## Crystals of four elements: band gaps

We calculated the band gaps for 18 crystals of four elements, using LAK in VASP, and collected the results in the table that follows. All crystal structures had been relaxed with PBEsol before these calculations were run. The mean atomic mass isn't a result of the calculations. It follows directly from the formula.

```
crystal             mean atomic mass (u)  band gap (eV)
Sr2TaBiO6 (Amm2)                    66.1           1.44
Li4YSbO6 (C2)                       27.9           4.60
CdAgPO4 (Cmcm)                      45.0           1.63
ZrHfTi2O8 (Imm2)                    41.1           2.91
Co2Pt2Si3Ge (Pm)                    83.1           0.00
LiAg2BrCl2 (P3m1)                   62.2           2.72
Cr2Co2SiGe (P-6m2)                  53.8           0.00
HfMoCN (R3m)                        75.1           0.00
TiNbV2Se8 (Cmm2)                    72.9           0.00
Ti2VW2N5 (I4mm)                     58.4           0.00
WGePbO6 (P2)                        62.2           3.84
FeCoNiPt (Pmmm)                     92.1           0.00
Cs2AuAsI6 (Fm-3m)                  129.9           0.00
SnPb2TeSe2 (I4mm)                  136.4           0.48
Zr2HfTiO8 (Amm2)                    44.7           3.27
La2MgTiO6 (P2_1/c)                  44.6           3.95
LiScI2N2 (P2_1/c)                   55.6           0.00
AlBSbP (P3m1)                       47.6           1.15
```

On the whole, the larger the band gap, the lower the mean atomic mass, as a rule rather than without fail. An exception is Sr2TaBiO6: its band gap is larger than that of Cr2Co2SiGe (1.44 eV against 0.00 eV), yet its mean atomic mass is higher (66.1 u against 53.8 u). If you split the table, the 7 crystals that contain oxygen come to a mean band gap of 3.09 eV, and the rest to 0.40 eV.